The table lists density of states near the Fermi level and Fermi velocity for 10 crystals of two elements, calculated with BLYP in VASP 6.6.1. Before these calculations, all structures had been relaxed with PBE. The column of mean atomic mass follows directly from each formula.

```
crystal   structure  DOS within 0.2 eV of the Fermi level (states/eV per atom)  mean Fermi velocity (×10⁵ m/s)  mean atomic mass (u)
GaBi         P4/nmm                                                      0.338                            6.21                 139.4
CuPt           R-3m                                                      0.410                            7.67                 129.3
GeSn           R-3m                                                      0.194                            5.04                  95.7
TiCu         P4/nmm                                                      0.633                            3.82                  55.7
CrTe      rock salt                                                      0.449                            6.79                  89.8
TiSn          P-3m1                                                      1.025                            2.35                  83.3
AlFe      CsCl type                                                      1.121                            3.10                  41.4
FeNi3        I4/mmm                                                      1.013                            2.36                  58.0
FeNi3    Cu3Au type                                                      0.809                            2.98                  58.0
SiSn          P-3m1                                                      0.286                            4.15                  73.4
```

Density of states near the Fermi level ranges from 0.194 states/eV per atom for GeSn to 1.121 states/eV per atom for AlFe. In most cases, the higher the Fermi velocity, the lower the density of states near the Fermi level. The tendency does not hold for CuPt and GeSn. Although the Fermi velocity of CuPt (7.67 ×10⁵ m/s) is higher than that of GeSn (5.04 ×10⁵ m/s), its density of states near the Fermi level (0.410 states/eV per atom) is higher than that of GeSn (0.194 states/eV per atom). Crystals that contain iron (3 of them) average 0.981 states/eV per atom in density of states near the Fermi level. The remaining crystals average 0.476 states/eV per atom.